**Maximum atomic spin moment and gap between filled and empty levels for a set of point defects in crystals that contain silicon**

Below are maximum atomic spin moment and gap between filled and empty levels of 8 point defects in crystals that contain silicon, calculated with revPBE using SIESTA. Before these calculations, all structures had been relaxed with PBE.

| crystal | crystal structure | defect | max. spin moment of an atom (μB) | gap between filled and empty levels (eV) |
|---|---|---|---|---|
| Si3Ge3N8 | P-6 | C-doped, cell of 42 atoms | 0.7 | 0.784 |
| LuYSi2O7 | C2 | 4.76% N | 0.7 | 0.851 |
| HfSi2SnO8 | I-4m2 | Sn vacancy, cell of 47 atoms | 0.4 | 0.000 |
| Y2Si2O7 | C2/m | Y interstitial, cell of 34 atoms | 0.2 | 0.038 |
| SiO2 | P6_322 | As-doped, cell of 36 atoms | 0.8 | 0.000 |
| ZrHfSi2O8 | I-4m2 | Si vacancy (site 1 of 2), cell of 35 atoms | 0.8 | 0.000 |
| SiGeO4 | Cmmm | Fe-doped, cell of 24 atoms | 1.6 | 0.413 |
| Si3N4 | P6_3/m | N interstitial, cell of 29 atoms | 0.4 | 0.741 |

In this table, gap between filled and empty levels and maximum atomic spin moment show no clear relation.